Calculated band gaps for crystals of two elements

For 16 crystals of two elements the calculated band gaps are given below. The calculations used r2SCAN and were run in GPAW 26.7.0. The crystal structures had been relaxed with HSE06+D3 before these calculations. The mean atomic mass is not a calculated result. It follows directly from the formula.

| crystal | structure | band gap (eV) | mean atomic mass (u) |
|---|---|---|---|
| HfSe2 | CdI2 type | 0.8 | 112 |
| PtS2 | CdI2 type | 0.8 | 86 |
| InSe | P-6m2 | 0.9 | 97 |
| InSe | R3m | 0.9 | 97 |
| MoSe2 | P6_3/mmc | 1.0 | 85 |
| MoS2 | P6_3/mmc | 1.1 | 53 |
| Te2C | Pbcn | 1.2 | 89 |
| InS | P6_3/mmc | 1.3 | 73 |
| ZrS2 | CdI2 type | 1.3 | 52 |
| ZrS3 | P2_1/m | 1.4 | 47 |
| GaSe | R3m | 1.5 | 74 |
| GaSe | P6_3/mmc | 1.5 | 74 |
| HgF | I4/mmm | 2.0 | 110 |
| GaS | P6_3/mmc | 2.1 | 51 |
| GaS | R-3m | 2.1 | 51 |
| CS2 | Cmce | 3.6 | 25 |

HfSe2 and HgF are almost equal in mean atomic mass, at 112 u and 110 u, but clearly apart in band gap, at 0.8 eV and 2.0 eV. In most pairs of crystals, the one with the higher mean atomic mass has the smaller band gap. The tendency does not hold for HgF and MoS2. Although HgF has the higher mean atomic mass, 110 u compared with 53 u, its band gap of 2.0 eV is larger than the 1.1 eV of MoS2.